# Mean nearest-neighbour distance, formation energy and maximum zone-centre phonon frequency without LO shift of crystals of space group C2/m

Using UPET with PET-OMat-S, the mean nearest-neighbour distance, formation energy and maximum zone-centre phonon frequency without LO shift were calculated for 12 crystals of space group C2/m. The table shows the results. The mean atomic mass is not a result of the calculations. It follows directly from the formula.

\begin{tabular}{lrrrr}
\hline
crystal & mean atomic mass (u) & mean nearest-neighbour distance (Å) & formation energy (eV/atom) & max. phonon at Γ, no LO shift (cm⁻¹) \\
\hline
Al2CuAg2 & 66.7 & 2.73 & -0.07 & 269.1 \\
SrLaPd4As4 & 95.2 & 2.70 & -0.84 & 214.4 \\
Ca4NbSbS8 & 45.1 & 2.58 & -1.26 & 362.0 \\
Co4Ir & 85.6 & 2.48 & 0.04 & 246.5 \\
Al5Cu4Pt & 58.4 & 2.48 & -0.39 & 369.0 \\
MnCo3 & 57.9 & 2.47 & 0.06 & 245.2 \\
Fe5Ni2 & 56.7 & 2.47 & 0.04 & 302.9 \\
Co2NiPtGe8 & 79.4 & 2.46 & -0.19 & 235.9 \\
Fe4Ni3 & 57.1 & 2.43 & 0.09 & 279.3 \\
Si3Ge2 & 45.9 & 2.39 & 0.01 & 488.6 \\
Sc4AlInN6 & 33.8 & 2.18 & -1.41 & 659.6 \\
V5SnN6 & 38.1 & 2.05 & -0.58 & 621.8 \\
\hline
\end{tabular}

- Looking at the maximum zone-centre phonon frequency without LO shift column, the highest value belongs to Sc4AlInN6 (659.6 cm⁻¹) and the lowest to SrLaPd4As4 (214.4 cm⁻¹).
- On the whole, the maximum zone-centre phonon frequency without LO shift is lower where the mean atomic mass is higher.
- Compare Al2CuAg2 with MnCo3. The mean atomic mass of Al2CuAg2 is higher (66.7 u against 57.9 u), while its maximum zone-centre phonon frequency without LO shift is higher (269.1 cm⁻¹ against 245.2 cm⁻¹).
- Grouping the crystals helps here: the 3 that contain cobalt have a mean maximum zone-centre phonon frequency without LO shift of 242.5 cm⁻¹, the rest a mean of 396.3 cm⁻¹.